Bulk modulus, Grüneisen parameter and heat capacity at 300 K for a set of crystals that contain arsenic

We calculated the bulk modulus, Grüneisen parameter and heat capacity at 300 K of 13 crystals that contain arsenic with PET-OMAD-S, using UPET 0.3.1. The results are collected in the table.

```
crystal      structure  bulk modulus (GPa)  Grüneisen parameter at 300 K  isobaric heat capacity at 300 K (J/(K·mol of atoms))
K4ZnAs2           R-3m                  15                           1.2                                                  25.0
Ba2Mg4Sb3As         Cm                  39                           1.3                                                  24.2
Ga4SbAs3         I-42m                  60                           0.7                                                  23.5
Al3InAs4            Pm                  63                           0.6                                                  22.7
Al2GaAs2P           Cm                  71                           0.5                                                  22.1
Al2AsP           P-4m2                  76                           0.5                                                  21.5
Al3BAs4            R3m                  77                           0.6                                                  21.5
BaRu2As2        I4/mmm                  77                           1.2                                                  23.7
Al3AsP2           Imm2                  78                           0.4                                                  21.2
Ga4As3N          P-43m                  82                           0.7                                                  22.6
B6Sb5As             Cm                 105                           0.8                                                  18.7
HgAs2O6          P-31m                 132                           1.0                                                  18.3
RuAsS           P2_1/c                 156                           1.3                                                  22.0
```

On the whole, a higher heat capacity at 300 K goes together with a lower bulk modulus in this table. The tendency does not hold for Ga4As3N and Al2AsP. With 22.6 J/(K·mol of atoms) against 21.5 J/(K·mol of atoms), Ga4As3N has the higher heat capacity at 300 K, but with 82 GPa against 76 GPa, its bulk modulus is higher. We also find the tendency broken for RuAsS relative to Al3AsP2. Even though the heat capacity at 300 K of RuAsS is higher (22.0 J/(K·mol of atoms), against 21.2 J/(K·mol of atoms) for Al3AsP2), the computed bulk modulus of RuAsS, 156 GPa, is higher than the 78 GPa obtained for Al3AsP2. Al2GaAs2P and RuAsS have nearly the same heat capacity at 300 K (22.1 J/(K·mol of atoms) and 22.0 J/(K·mol of atoms)) but clearly different bulk modulus (71 GPa and 156 GPa).